For 12 crystals of space group P4/nmm, the table gives the mean nearest-neighbour distance and density as calculated with MACE-MPA-0 in MACE. The mean atomic mass is not a calculated result. It follows from the formula.

| crystal | mean nearest-neighbour distance (Å) | mean atomic mass (u) | density (g/cm³) |
|---|---|---|---|
| EuPdPtAs2 | 2.685 | 121 | 10.1 |
| Bi | 3.280 | 209 | 10.0 |
| LaAuSb2 | 3.070 | 145 | 9.0 |
| CoNiSn4 | 2.687 | 99 | 8.1 |
| AlGaFe2Co4 | 2.479 | 56 | 7.8 |
| LaPdSb2 | 2.993 | 122 | 7.7 |
| SnPbTeSe | 3.081 | 133 | 7.0 |
| BaSrZrHfO6 | 2.265 | 59 | 6.6 |
| NdFeSi | 2.549 | 76 | 6.5 |
| BaSrZrTiO6 | 2.173 | 46 | 5.5 |
| LaClO | 2.644 | 63 | 5.4 |
| LiFeAs | 2.453 | 46 | 5.3 |

The mean nearest-neighbour distance and the mean atomic mass tend to rise together. Compare CoNiSn4 with EuPdPtAs2: the mean nearest-neighbour distance is 2.687 Å and 2.685 Å, so CoNiSn4 has the larger mean nearest-neighbour distance. The mean atomic mass of CoNiSn4 (99 u) is nevertheless lower than that of EuPdPtAs2 (121 u). Calculations of this kind do not show whether all of these crystals can be made. Some of them exist only on paper.